# Crystals of two elements and their calculated effective electron mass, density and mean nearest-neighbour distance

For 6 crystals of two elements we calculated the effective electron mass, density and mean nearest-neighbour distance with r2SCAN in the unnamed plane-wave code, and the table collects the results.

```
crystal          electron mass (mₑ)  density (g/cm³)  mean nearest-neighbour distance (Å)
GeC (R3m)                     0.346             5.90                               1.9762
La2O3 (Ia-3)                  0.681             5.88                               2.4204
I2O5 (P2_1/c)                 0.833             5.04                               1.8156
GeO2 (P2_1/c)                 0.414             4.12                               1.7358
ThO2 (fluorite)               1.572             9.98                               2.4256
Gd2O3 (Ia-3)                  0.584             7.64                               2.2935
```

The density is highest for ThO2 (9.98 g/cm³) and lowest for GeO2 (4.12 g/cm³). Roughly speaking, the crystals that have the larger mean nearest-neighbour distance are also the ones with the higher density, though there are exceptions. Not every pair fits. For La2O3 the mean nearest-neighbour distance is 2.4204 Å and for GeC it is 1.9762 Å, so La2O3 is ahead there. Its density, however, is lower: 5.88 g/cm³ for La2O3, 5.90 g/cm³ for GeC. Take La2O3 and ThO2, with mean nearest-neighbour distance values of 2.4204 Å and 2.4256 Å. Those are nearly the same, but the density comes out as 5.88 g/cm³ for La2O3 and 9.98 g/cm³ for ThO2.